**Calculated density of states near the Fermi level and elastic constant C11 for crystals of the Cu3Au type**

Calculated with PBEsol in GPAW 26.7.0, the density of states near the Fermi level and elastic constant C11 of 12 crystals of the Cu3Au type are collected in the table below.

| crystal | DOS within 0.2 eV of the Fermi level (states/eV per atom) | C11 (GPa) |
|---|---|---|
| Mg3Sn | 0.39 | 84 |
| Cd3Au | 0.29 | 106 |
| Li3Au | 0.33 | 50 |
| AgMo3 | 0.61 | 305 |
| HfCo3 | 1.24 | 278 |
| ZrCo3 | 1.23 | 263 |
| TiCo3 | 1.33 | 342 |
| Al3Cu | 0.35 | 177 |
| NaSn3 | 0.43 | 56 |
| TaCd3 | 0.35 | 171 |
| Mg3Hg | 0.39 | 64 |
| VZn3 | 0.47 | 203 |

In most pairs, the crystal with the higher elastic constant C11 also has the higher density of states near the Fermi level. Compare Al3Cu with NaSn3: the elastic constant C11 is 177 GPa against 56 GPa, while the density of states near the Fermi level is 0.35 states/eV per atom against 0.43 states/eV per atom, so Al3Cu has the lower density of states near the Fermi level despite the higher elastic constant C11.